**Computed values of density of states near the Fermi level, work function and mean nearest-neighbour distance for films that contain palladium**

Listed here are 14 films that contain palladium together with their density of states near the Fermi level, work function and mean nearest-neighbour distance, each value having been calculated at the r2SCAN level in the unnamed plane-wave code.

```
crystal           crystal structure                     film  DOS within 0.2 eV of the Fermi level (states/eV per atom)  work function (eV)  mean nearest-neighbour distance (Å)
AuPd(110)                    P4/mmm                    6.0 Å                                                       1.00                5.34                                2.822
Pd2SiGe(010)                 Pmc2_1                   12.5 Å                                                       0.40                4.33                                2.440
AlPd8(001)                   I4/mmm                    5.8 Å                                                       1.17                4.91                                2.631
InNiPdSb(100)                Pmn2_1                    5.5 Å                                                       0.56                4.27                                2.538
V4Pd5(001)                        –   7 Å, Pd at the surface                                                       0.95                4.35                                2.514
Pd3P(010)                      Pnma                   11.1 Å                                                       0.31                4.41                                2.311
Ni4PdSi5(001)                     –  14 Å, Pd at the surface                                                       0.31                4.67                                2.276
Ni3PdSi4(001)                     –  11 Å, Pd at the surface                                                       0.30                4.58                                2.277
NiPdSi2(001)                 P2_1/m                   11.8 Å                                                       0.38                4.62                                2.307
SrPdP(11-20)               P6_3/mmc                   10.2 Å                                                       0.68                3.60                                2.607
TaPd8(100)                   I4/mmm                   16.5 Å                                                       0.80                4.66                                2.702
ZnAuPd2(101)                      –   9 Å, Au at the surface                                                       0.27                5.20                                2.580
Hf3CoPd2Ge3(010)               Amm2                    5.9 Å                                                       0.68                3.57                                2.592
Fe3Co5Pd2(110)                    –  10 Å, Pd at the surface                                                       0.65                4.91                                2.401
```

As a rule, those crystals whose mean nearest-neighbour distance is larger also have a density of states near the Fermi level that is higher. Not every crystal fits. ZnAuPd2(101) has a larger mean nearest-neighbour distance than NiPdSi2(001) (2.580 Å against 2.307 Å), but a lower density of states near the Fermi level (0.27 states/eV per atom against 0.38 states/eV per atom). Among the crystals in the table, AuPd(110) has the largest mean nearest-neighbour distance, at 2.822 Å, while Ni4PdSi5(001) has the smallest, at 2.276 Å.